**Calculated formation energy and volume per atom for a set of crystals of three elements**

This screening covered 17 crystals of three elements. Their formation energy and volume per atom were computed with MACE-MPA-0 in MACE and are collected in the table.

| crystal | structure | formation energy (eV/atom) | volume per atom (Å³) |
|---|---|---|---|
| TiTa3Si8 | C222 | -0.4890 | 14.4 |
| YSc3O6 | Pmn2_1 | -3.4986 | 11.5 |
| Hg2SbCl | R3m | -0.2107 | 35.6 |
| SrCO3 | Pnma | -2.4679 | 13.5 |
| LaRhGe3 | I4mm | -0.7738 | 20.3 |
| In3SbAs2 | Imm2 | -0.1914 | 31.8 |
| Pt4Bi7Sb | R3 | -0.2857 | 26.2 |
| HfVH3 | Cmcm | -0.3167 | 8.5 |
| K2SnBr6 | Fm-3m | -1.3484 | 35.7 |
| NbAl6Mo | P-6m2 | -0.2335 | 15.3 |
| Nb6InCd | Pm-3 | 0.0823 | 18.8 |
| Fe4Co3Ni | P4/mmm | -0.0242 | 11.7 |
| ScNbP2 | Pmc2_1 | -0.9142 | 15.8 |
| YBiO3 | P-3m1 | -2.4699 | 14.8 |
| In6GeS | P-6m2 | 0.0621 | 31.0 |
| TaW2N3 | R32 | -0.5272 | 10.2 |
| NiCu9Pt2 | P4/mmm | -0.0867 | 12.6 |

The formation energy ranges from -3.4986 eV/atom for YSc3O6 to 0.0823 eV/atom for Nb6InCd. The volume per atom and the formation energy appear to vary independently here. If we split the table into crystals that contain oxygen and those that do not, the 3 in the first group have a mean formation energy of -2.8121 eV/atom and the rest a mean of -0.3755 eV/atom.